## Crystals of space group P2_1/c: calculated entropy at 298 K, lattice parameter c and lattice parameter b

For 7 crystals of space group P2_1/c, the table gives the entropy at 298 K, lattice parameter c and lattice parameter b. These values come from calculations with PBEsol, carried out in Quantum ESPRESSO 7.5.

\begin{tabular}{lrrr}
\hline
crystal & entropy at 298 K (J/(K·mol of atoms)) & c (Å) & b (Å) \\
\hline
RuP4 & 18.6 & 7.082 & 4.657 \\
HfSe2 & 37.9 & 6.524 & 6.669 \\
TiO2 & 14.1 & 5.004 & 4.863 \\
ZrO2 & 16.8 & 5.295 & 5.212 \\
CdP4 & 28.6 & 7.603 & 5.121 \\
HfO2 & 18.5 & 5.265 & 5.174 \\
OsP4 & 19.2 & 7.095 & 4.668 \\
\hline
\end{tabular}

On the whole, crystals with a higher entropy at 298 K also have a larger lattice parameter c, though the pattern is not without exceptions. The tendency does not always hold. For HfSe2 the entropy at 298 K is 37.9 J/(K·mol of atoms), for OsP4 it is 19.2 J/(K·mol of atoms). The lattice parameter c of HfSe2 is 6.524 Å, which is smaller than the 7.095 Å of OsP4. With one element exchanged for its heavier group partner each time, the entropy at 298 K goes up throughout: TiO2 14.1 J/(K·mol of atoms), ZrO2 16.8 J/(K·mol of atoms), HfO2 18.5 J/(K·mol of atoms).